**Volume per atom and shear modulus of crystals that contain aluminium**

The table lists 15 crystals that contain aluminium with their volume per atom and shear modulus. All values were calculated with r2SCAN in the unnamed code.

```
crystal        structure  volume per atom (Å³)  shear modulus (GPa)
AlGaIn2As2P2        Fmm2                  24.2                   39
Al4SbAsP2             Pm                  23.2                   44
Al3CuP2Se2         P-4m2                  21.1                   39
Sc2AlBP4              Cm                  19.3                   24
Zr3AlN              Cmcm                  17.5                   98
Zr2HfAlN            Cmcm                  17.2                   99
TiAlPt2             P4mm                  15.7                   52
Al5AgWMo          P4/mmm                  15.3                  100
Al5RhW2           P4/mmm                  14.8                   83
AlPt3         Cu3Au type                  14.7                  101
Al4Co2RhRu        I4/mmm                  12.3                  135
Al2CoNi          Heusler                  11.7                  113
Al4GaCo5          P4/mmm                  11.3                  130
Al2GaN3             P3m1                  10.7                  126
ScAl2GaO6             R3                   9.5                  112
```

Crystals with a higher shear modulus mostly have a smaller volume per atom. There are exceptions. ScAl2GaO6 and Al4Co2RhRu are a counterexample. With 135 GPa against 112 GPa, Al4Co2RhRu has the higher shear modulus. But its volume per atom is larger: 12.3 Å³, against 9.5 Å³ for ScAl2GaO6. A further case does not fit either. For Al4SbAsP2 the shear modulus is 44 GPa, and for Sc2AlBP4 it is 24 GPa. The shear modulus of Al4SbAsP2 is therefore higher. Its volume per atom, however, is larger: 23.2 Å³ for Al4SbAsP2 and 19.3 Å³ for Sc2AlBP4. The mean shear modulus is 36 GPa for the 4 crystals that contain phosphorus, and 104 GPa for the rest. Al4Co2RhRu has the highest shear modulus in the table, 135 GPa. Sc2AlBP4 has the lowest, 24 GPa.